The table below lists 9 crystals that contain antimony with their band gap and density. All values were calculated with GFN1-xTB in tblite.

```
crystal,structure,band gap (eV),density (g/cm³)
B4SbN3,P3m1,0.00,4.81
B4SbN3,P-43m,1.10,4.95
B7SbN8,Cm,0.54,2.93
B5SbP6,Amm2,0.00,2.93
B5SbN6,R32,0.00,3.51
B6SbN5,Cm,0.00,4.53
B7SbN6,I-4m2,0.00,4.49
B12Bi2SbAs3P6,Pm,1.11,5.47
B12BiSb2As3P6,Pm,1.11,5.10
```

Crystals with a larger band gap mostly have a higher density as well. This does not hold for B7SbN8 and B4SbN3 (P3m1). The band gap of B7SbN8 is larger (0.54 eV against 0.00 eV), but its density of 2.93 g/cm³ is lower than the 4.81 g/cm³ of B4SbN3 (P3m1).